# Bulk modulus, Debye temperature and elastic constant C11 of crystals that contain nitrogen

I calculated the bulk modulus, Debye temperature and elastic constant C11 of 11 crystals that contain nitrogen with PBEsol in the unnamed code, and the table below lists the results. The mean atomic mass is not a result of the calculations. It follows directly from the formula.

```
crystal    structure  bulk modulus (GPa)  elastic Debye temperature (K)  C11 (GPa)  mean atomic mass (u)
GaCd3N         Pm-3m               74.34                            176       94.0                 84.19
Ta3VCN3         P3m1              339.09                            627      620.1                 80.98
Zr3N            R-3c              141.93                            408      231.8                 71.92
Zr2AsN        P4/mmm              166.09                            471      280.9                 67.84
Zr2HfCN2      I4/mmm              263.27                            641      502.5                 66.83
AlIn3P3N        P3m1               79.83                            326      125.1                 59.80
ScIn3N4          R3m              138.78                            384      228.3                 55.68
Mn4N           Pm-3m              244.53                            692      493.6                 46.75
YSc3InN5         R3m              195.61                            686      383.5                 40.86
AlGa3PN3        P3m1              146.19                            564      257.8                 38.64
Ti4AlSiN2      P-6m2              178.49                            732      314.5                 34.32
```

There is no exception here: the bulk modulus and the elastic constant C11 put the crystals in the same order.